## The density and volume per atom of crystals of space group I-43d

The table below lists the density and volume per atom of 17 crystals of space group I-43d, as calculated with PBE in VASP. It is known that PBE tends to overestimate volumes slightly, and the densities are correspondingly slightly underestimated.

| crystal | density (g/cm³) | volume per atom (Å³) |
|---|---|---|
| Ta4H3 | 15.01 | 11.5 |
| Ta4Ge3 | 12.88 | 17.3 |
| Ag | 9.93 | 18.0 |
| Sn4Se3 | 6.29 | 26.8 |
| Ga | 6.11 | 18.9 |
| ZnO | 5.72 | 11.8 |
| Zr4Si3 | 5.57 | 19.1 |
| BeTe | 5.06 | 22.4 |
| B3As4 | 5.05 | 15.6 |
| Sc4As3 | 4.89 | 19.6 |
| GaH | 4.74 | 12.4 |
| Ge3P4 | 3.89 | 20.8 |
| B3O4 | 3.45 | 6.6 |
| Si3N4 | 3.41 | 9.8 |
| C | 2.94 | 6.8 |
| Si3P4 | 2.62 | 18.8 |
| Na | 1.03 | 36.9 |

- The density ranged from 1.03 g/cm³ for Na to 15.01 g/cm³ for Ta4H3.
- Across these crystals, the volume per atom varied without any evident pattern with respect to the density.
- The density was obtained as the mean atomic mass divided by the volume per atom. With the mass in u and the volume in Å³, multiplying by 1.6605 gave the density in g/cm³.